The calculated band gap and formation energy of a set of crystals that contain selenium

Using PBE in Quantum ESPRESSO, we calculated the band gap and formation energy of 15 crystals that contain selenium, and the results are collected in the table below. Mean atomic masses come straight from the formulae rather than from the calculations. It is worth remembering that such calculations say nothing about whether every one of these crystals can be synthesised. Some are known only as predictions.

| crystal | band gap (eV) | formation energy (eV/atom) | mean atomic mass (u) |
|---|---|---|---|
| Ga6SbPSe4 (C2/m) | 0.00 | -0.275 | 74 |
| Pb5SeS4 (Immm) | 0.47 | -0.555 | 124 |
| Zn3Cd3Se2S4 (P3m1) | 0.67 | -0.668 | 68 |
| ZnHg4Se5 (R3m) | 0.00 | -0.279 | 126 |
| CaPbSe2 (P4/mmm) | 0.76 | -1.289 | 101 |
| Li4Tl2SeC (R-3m) | 0.00 | 0.044 | 66 |
| Cs2Cd3SeN2 (P6/mmm) | 0.00 | 0.134 | 89 |
| KNbSe3 (R3m) | 0.15 | -0.801 | 74 |
| NaLiSe2 (P3m1) | 0.31 | -0.834 | 47 |
| K2Se3 (Cmc2_1) | 0.64 | -0.807 | 63 |
| Pb2SeS (P4/mmm) | 0.37 | -0.556 | 131 |
| NiPdTeSe (P3m1) | 0.00 | -0.210 | 93 |
| Cd2SeS (P4/mmm) | 0.00 | -0.477 | 84 |
| VGaCu4Se8 (C2) | 0.00 | -0.234 | 72 |
| Zn4CdSe4S (Imm2) | 1.08 | -0.698 | 72 |

The band gap and the formation energy pull in opposite directions for most of these crystals, a larger band gap generally coming with a lower formation energy. The comparison of Zn3Cd3Se2S4 with NaLiSe2 goes against the trend. With 0.67 eV to 0.31 eV, Zn3Cd3Se2S4 has the larger band gap, but with -0.668 eV/atom to -0.834 eV/atom, its formation energy is the higher of the two. Cs2Cd3SeN2 has the highest formation energy in the table, 0.134 eV/atom, and CaPbSe2 the lowest formation energy, -1.289 eV/atom. A mean formation energy of -0.800 eV/atom for the 3 crystals that contain lead compares with -0.425 eV/atom for all the others.